The density and effective electron mass given here for 15 crystals that contain oxygen come from vdW-DF-C09 calculations in SIESTA. The mean atomic mass is taken from the formula, not from any calculation.

```
crystal     structure  mean atomic mass (u)  density (g/cm³)  electron mass (mₑ)
LiSiNO         Pca2_1                 16.26             2.72                0.48
MgAl2SiO6       P-6m2                 20.23             3.48                0.37
Al2O3          P3_121                 20.39             2.86                0.38
Li6NbAsO8          P2                 21.09             3.86                1.31
ZrSi3O8          C2/m                 25.29             4.64                1.19
Mg3ZnGe2O8       R-3m                 29.40             4.72                0.28
Al2GaInO6       P-3m1                 33.45             5.32                0.28
CrClO            Pmmn                 34.48             3.72                1.18
ScAlIn2O6          R3                 39.76             5.74                0.29
Na2TaNbO6          R3                 41.58             5.80                0.63
Y2GaInO6        P-3m1                 45.83             5.37                0.22
BaSrZrTiO6       Pmm2                 46.00             5.69                0.58
LaLuAl2O6          R3                 46.38             7.31                2.18
Ba2SrSn3O9       Cmmm                 57.49             6.73                0.12
TaCuO3           R-3c                 58.50             8.82                0.56
```

The effective electron mass and the mean atomic mass show no clear relation in this table. The 3 crystals that contain indium have a mean effective electron mass of 0.26 mₑ, the others one of 0.77 mₑ.